Crystals of space group P-31m that contain oxygen: minimum direct gaps

For this table we took 8 crystals of space group P-31m that contain oxygen and ran r2SCAN calculations in GPAW to get their minimum direct gaps. The structures we used had already been relaxed with PBEsol, a different method from the one used here. The mean atomic mass was simply worked out from each formula and was not part of the calculated results.

| crystal | minimum direct gap (eV) | mean atomic mass (u) |
|---|---|---|
| Al2MoO6 | 2.432 | 27.32 |
| SrAs2O6 | 4.450 | 37.05 |
| CdAs2O6 | 3.168 | 39.81 |
| In2MoO6 | 2.388 | 46.84 |
| HgAs2O6 | 2.148 | 49.60 |
| PbAs2O6 | 3.081 | 50.34 |
| La2MoO6 | 2.024 | 52.20 |
| Tl2MoO6 | 1.524 | 66.74 |

Of all the crystals, SrAs2O6 had the largest minimum direct gap, 4.450 eV, and Tl2MoO6 had the smallest minimum direct gap, 1.524 eV. There was a rough trend the other way round: a higher mean atomic mass tended to come with a smaller minimum direct gap. One exception was CdAs2O6 against Al2MoO6. CdAs2O6 had the higher mean atomic mass (39.81 u against 27.32 u), yet its minimum direct gap was larger, 3.168 eV against 2.432 eV. Among the 4 crystals that contain molybdenum, the average minimum direct gap was 2.092 eV, against 3.212 eV among all the others.